**Computed formation energy and Young's modulus across crystals of space group Imma**

Calculated with MACE-MPA-0 in MACE, the formation energy and Young's modulus of 8 crystals of space group Imma are collected in the table below.

\begin{tabular}{lrr}
\hline
crystal & formation energy (eV/atom) & Young's modulus (GPa) \\
\hline
ScInCdO4 & -2.2736 & 125.11 \\
ZnAlInO4 & -2.1550 & 191.85 \\
CaRuO3 & -1.9368 & 124.54 \\
LiTaGaS4 & -0.9123 & 54.34 \\
TiMoN & -0.8949 & 240.36 \\
VMnCoS4 & -0.5557 & 50.99 \\
YNiCu & -0.2766 & 88.14 \\
FePdB2 & -0.0663 & 149.55 \\
\hline
\end{tabular}

In this set, knowing the Young's modulus of a crystal says little about its formation energy. Averaged over the 3 crystals that contain oxygen, the formation energy is -2.1218 eV/atom, against -0.5412 eV/atom for the rest.